**Calculated mean nearest-neighbour distance and c-axis lattice thermal conductivity at 300 K for crystals that contain arsenic**

The values below were calculated, not measured. They cover mean nearest-neighbour distance and c-axis lattice thermal conductivity at 300 K for 7 crystals that contain arsenic and were obtained with PET-OMat-S in UPET. Unlike the other columns, the mean atomic mass followed directly from the formula.

```
crystal      structure  mean atomic mass (u)  mean nearest-neighbour distance (Å)  c-axis lattice thermal conductivity at 300 K (W/(m K))
AlGa2In2As5      I-4m2                  77.1                                2.537                                                   10.12
Al3GaAs2N2       P-4m2                  41.1                                2.164                                                   12.30
InAs          wurtzite                  94.9                                2.680                                                   21.23
GaBAs2           P-4m2                  57.6                                2.237                                                   37.12
AlBAs2             R3m                  46.9                                2.199                                                   54.34
AlBAsN             R3m                  31.7                                1.804                                                   81.87
BAs               R-3m                  42.9                                1.920                                                  128.21
```

In most pairs of crystals, the one with the larger mean nearest-neighbour distance had the lower c-axis lattice thermal conductivity at 300 K. GaBAs2 and Al3GaAs2N2 did not fit the tendency. GaBAs2 had the larger mean nearest-neighbour distance, 2.237 Å against 2.164 Å, and still the higher c-axis lattice thermal conductivity at 300 K, 37.12 W/(m K) against 12.30 W/(m K).